Crystals that contain tantalum: static permittivity, maximum zone-centre phonon frequency without LO shift, minimum optical phonon frequency and minimum direct gap

The static permittivity, maximum zone-centre phonon frequency without LO shift, minimum optical phonon frequency and minimum direct gap of 6 crystals that contain tantalum follow. They were calculated with VASP, using PBE.

```
crystal           static relative permittivity  max. phonon at Γ, no LO shift (cm⁻¹)  min. optical phonon at Γ (cm⁻¹)  minimum direct gap (eV)
TaCu3Se4 (P-43m)                           7.1                                   270                            70.57                     2.05
TaCu3S4 (P-43m)                            6.2                                   409                            89.34                     2.34
RbTaO3 (Amm2)                            160.1                                   538                            59.64                     3.07
YTaO4 (P2_1/c)                            34.1                                   839                            54.91                     3.85
Li2TaNbO6 (Amm2)                           9.9                                   861                            73.85                     3.41
Li2TaPO6 (R-3)                            49.8                                   904                           112.45                     3.85
```

In most cases a larger minimum direct gap goes with a higher maximum zone-centre phonon frequency without LO shift. This is a tendency, not a law. An exception: YTaO4 has a larger minimum direct gap than Li2TaNbO6 (3.85 eV against 3.41 eV). Its maximum zone-centre phonon frequency without LO shift is lower all the same (839 cm⁻¹ against 861 cm⁻¹).